### Table of computed basal-plane product of resistivity and mean free path, basal-plane Drude plasma energy and lattice parameter a for crystals with the hcp structure

Calculations with PBEsol in SIESTA 5.4.2 provided the basal-plane product of resistivity and mean free path, basal-plane Drude plasma energy and lattice parameter a of the 10 crystals with the hcp structure collected in the following table.

| crystal | basal-plane product of resistivity and mean free path (×10⁻¹⁶ Ω m²) | basal-plane Drude plasma energy (eV) | a (Å) |
|---|---|---|---|
| Lu | 13.348 | 3.8 | 3.44 |
| Sn | 7.062 | 10.3 | 3.40 |
| Re | 6.857 | 7.1 | 2.75 |
| Os | 6.380 | 8.1 | 2.73 |
| Hf | 15.007 | 4.2 | 3.15 |
| Ru | 5.111 | 8.6 | 2.70 |
| Tc | 5.548 | 7.7 | 2.73 |
| Zr | 15.087 | 4.0 | 3.18 |
| Mg | 10.018 | 7.5 | 3.19 |
| Ti | 12.137 | 4.0 | 2.90 |

Of all the entries, Lu shows the largest lattice parameter a (3.44 Å), while Ru shows the smallest lattice parameter a (2.70 Å). The table shows a tendency for the basal-plane product of resistivity and mean free path to increase along with the lattice parameter a, such that crystals with a larger lattice parameter a mostly have a larger basal-plane product of resistivity and mean free path. One deviation concerns Sn and Hf. The lattice parameter a is larger for Sn, at 3.40 Å against 3.15 Å, but the basal-plane product of resistivity and mean free path of Sn, 7.062 ×10⁻¹⁶ Ω m², is smaller than that of Hf, 15.007 ×10⁻¹⁶ Ω m². The crystals Zr and Mg are almost equal in lattice parameter a (3.18 Å and 3.19 Å) but distinctly different in basal-plane product of resistivity and mean free path (15.087 ×10⁻¹⁶ Ω m² and 10.018 ×10⁻¹⁶ Ω m²).